**Calculated band gap and volume per atom of crystals that contain calcium**

The table below lists the band gap and volume per atom I have calculated so far for 10 crystals that contain calcium, using r2SCAN in the unnamed plane-wave code. Mean atomic masses follow from the formulas alone. They are not output of the calculations.

```
crystal,structure,band gap (eV),mean atomic mass (u),volume per atom (Å³)
CaRu4Sn6,I-42m,0.00,105.15,21.221
CaAgAs,P-62m,0.00,74.29,21.375
CaCu2Se2,P-3m1,1.17,65.02,19.512
CaHfN2,R-3m,0.87,61.65,12.993
CaZn5,P6/mmm,0.00,61.16,17.025
Ba2SrCa15,C2/m,0.00,53.53,45.998
CaTi2PbO6,P4/mmm,2.33,43.90,11.807
Ba2SrCaTi4O12,I4/mmm,2.23,39.29,12.208
Ca6SiGeO2,P4/mmm,0.20,37.32,20.768
Ca3NbVO8,Cm,3.95,30.16,13.881
```

Of the crystals in the table, Ba2SrCa15 has the largest volume per atom (45.998 Å³) and CaTi2PbO6 the smallest volume per atom (11.807 Å³). I see a general tendency for a larger band gap to go with a smaller volume per atom. The trend fails for Ca6SiGeO2 and CaZn5. Ca6SiGeO2 leads in band gap, 0.20 eV to 0.00 eV, and yet its volume per atom of 20.768 Å³ is larger than the 17.025 Å³ of CaZn5. I also found Ca3NbVO8 and Ba2SrCaTi4O12 to go against the trend. The band gap of Ca3NbVO8 is larger, at 3.95 eV compared with 2.23 eV for Ba2SrCaTi4O12, but its volume per atom is larger, at 13.881 Å³ against 12.208 Å³. Whether all of these crystals can actually be made is not shown by calculations like these, and some of them exist only on paper.